# Crystals that contain selenium: effective electron mass, formation energy and band gap from calculations

What you see in the table are the effective electron mass, formation energy and band gap of 8 crystals that contain selenium, calculated with PBE using the unnamed plane-wave code.

```
crystal,structure,electron mass (mₑ),formation energy (eV/atom),band gap (eV)
GeSn2Te2Se,P3m1,0.374,-0.256,0.38
Cd2Pb3Te3Se2,Cm,0.556,-0.375,1.09
SnPb2Te2Se,P-3m1,0.126,-0.417,0.39
Zn4CdSe2S3,Cm,0.124,-0.736,1.32
Zn5SeS4,R3m,0.152,-0.791,1.47
Na3PSe2S2,Fmm2,0.653,-0.829,1.60
Li2CdSiSe4,I-4,0.263,-0.835,2.32
MgZn2Se3,Pmm2,0.125,-0.880,1.51
```

As a rough pattern, crystals with a larger band gap tend to have a lower formation energy, though not every pair follows it. Not every pair fits. For Cd2Pb3Te3Se2 the band gap is 1.09 eV and for SnPb2Te2Se it is 0.39 eV, so Cd2Pb3Te3Se2 is ahead there. Its formation energy, however, is higher: -0.375 eV/atom for Cd2Pb3Te3Se2, -0.417 eV/atom for SnPb2Te2Se. Of all the crystals here, Li2CdSiSe4 has the largest band gap, at 2.32 eV, and GeSn2Te2Se has the smallest, at 0.38 eV. If we split the table, the 3 crystals that contain tellurium average 0.62 eV in band gap, and the others average 1.64 eV.